Below are the maximum zone-centre phonon frequency without LO shift and Debye temperature for 9 crystals of space group P-3m1 that contain oxygen. I computed every value with SevenNet-0 in SevenNet.

\begin{tabular}{lrr}
\hline
crystal & max. phonon at Γ, no LO shift (cm⁻¹) & elastic Debye temperature (K) \\
\hline
Ca3SeO2 & 377 & 411.1 \\
Na2FeCoO4 & 511 & 444.1 \\
Hf2CO & 519 & 336.2 \\
La2YScO6 & 555 & 254.7 \\
BaSr2Nb3O9 & 653 & 480.1 \\
LaSc2TiO6 & 662 & 401.8 \\
LaSc2BiO6 & 680 & 402.0 \\
Ba2CaHf3O9 & 793 & 465.5 \\
K2Si2Sn2O7 & 941 & 333.1 \\
\hline
\end{tabular}

Of all rows, BaSr2Nb3O9 shows the highest Debye temperature, at 480.1 K. The lowest Debye temperature belongs to La2YScO6, at 254.7 K. I find no clear relation between the Debye temperature and the maximum zone-centre phonon frequency without LO shift in this table. For Hf2CO and K2Si2Sn2O7 the Debye temperature is almost the same (336.2 K, 333.1 K). The maximum zone-centre phonon frequency without LO shift is not: 519 cm⁻¹ for Hf2CO, 941 cm⁻¹ for K2Si2Sn2O7.